# Table of density of states near the Fermi level and maximum shift of a host atom for point defects in crystals that contain tin

This table covers 9 point defects in crystals that contain tin. For each it gives density of states near the Fermi level and maximum shift of a host atom, as calculated with PBEsol using the unnamed code.

```
crystal     crystal structure                                                       defect  DOS within 0.4 eV of the Fermi level (states/eV per atom)  max. shift of a host atom (Å)
Ge2Sn                    P3m1                   Sn vacancy (site 1 of 2), cell of 23 atoms                                                       0.30                            0.6
Si7Ge2SnC6                 Pm            Sn-on-Si antisite (site 7 of 7), cell of 32 atoms                                                       0.12                            0.2
TaSn2                  I4/mcm                                 Ta vacancy, cell of 23 atoms                                                       0.64                            0.1
CuAuSn2                 P-6m2  Au-on-Sn antisite (next to 3 Au and 3 Cu), cell of 32 atoms                                                       0.34                            0.1
Pt3Sn4                   R-3m         Pt vacancy (next to 1 Pt and 7 Sn), cell of 27 atoms                                                       0.37                            0.2
SiGeSn                   P3m1                  Ge vacancy (next to 4 Sn), cell of 23 atoms                                                       0.32                            0.5
Zr2SnC               P6_3/mmc                                  C vacancy, cell of 31 atoms                                                       0.45                            0.1
Cu6SnO8                 Fm-3m                          Sn-on-Cu antisite, cell of 30 atoms                                                       0.44                            0.1
BaCdSnH2                 P3m1                          Sn-on-Cd antisite, cell of 40 atoms                                                       0.13                            0.3
```

- Most pairs of crystals follow one pattern. The one with the higher density of states near the Fermi level has the smaller maximum shift of a host atom.
- The Ge vacancy in SiGeSn and the Sn-on-Si antisite in Si7Ge2SnC6 go against this. The density of states near the Fermi level of the Ge vacancy in SiGeSn is higher, 0.32 states/eV per atom against 0.12 states/eV per atom. Yet its maximum shift of a host atom is larger, 0.5 Å against 0.2 Å.
- Of these crystals, the Ta vacancy in TaSn2 has the highest density of states near the Fermi level, at 0.64 states/eV per atom. The Sn-on-Si antisite in Si7Ge2SnC6 has the lowest density of states near the Fermi level, at 0.12 states/eV per atom.
- Crystals that contain germanium, 3 of them, have a mean density of states near the Fermi level of 0.25 states/eV per atom. The remaining ones have a mean of 0.40 states/eV per atom.